Calculated values of volume per atom and density across crystals of space group P4/mmm

Using r2SCAN as implemented in VASP, we computed the volume per atom and density of 18 crystals of space group P4/mmm. The table below summarizes these values. Unlike the other columns, the mean atomic mass comes from the formula rather than from the calculations.

| crystal | mean atomic mass (u) | volume per atom (Å³) | density (g/cm³) |
|---|---|---|---|
| Ca2VInO6 | 34.2 | 12.4 | 4.587 |
| BaFe2SnO6 | 46.4 | 11.7 | 6.574 |
| Sr2TiIrO6 | 51.1 | 12.2 | 6.962 |
| Sr3Zr2PbO9 | 53.1 | 14.6 | 6.052 |
| CoRuSi2 | 54.0 | 11.4 | 7.853 |
| Al2Co3Mo | 54.5 | 11.7 | 7.736 |
| BaCaHf2O6 | 63.0 | 13.9 | 7.509 |
| ZrTi | 69.5 | 20.3 | 5.688 |
| LiZnAg2 | 72.0 | 15.3 | 7.832 |
| Nb5Co4W | 88.4 | 14.6 | 10.059 |
| La2SeS | 97.2 | 27.0 | 5.986 |
| In6Ni | 106.8 | 23.5 | 7.550 |
| InHgO | 110.5 | 19.4 | 9.447 |
| InPbSe2 | 120.0 | 27.6 | 7.229 |
| Cs2AuBiI6 | 143.3 | 45.1 | 5.276 |
| HgPtTeSe | 150.6 | 22.5 | 11.129 |
| AuPd | 151.7 | 16.2 | 15.542 |
| NaPb3 | 161.1 | 29.2 | 9.158 |

Of all the entries, Cs2AuBiI6 reaches the largest volume per atom, 45.1 Å³, whereas CoRuSi2 shows the smallest, 11.4 Å³. In general, the mean atomic mass is higher where the volume per atom is larger, although the trend is not strict. The trend does not hold for La2SeS and AuPd. Although the volume per atom of La2SeS, 27.0 Å³, is larger than that of AuPd, 16.2 Å³, its mean atomic mass is lower, at 97.2 u against 151.7 u. Averaged over the 3 crystals that contain cobalt, the volume per atom is 12.6 Å³, compared with 20.7 Å³ for the remaining ones.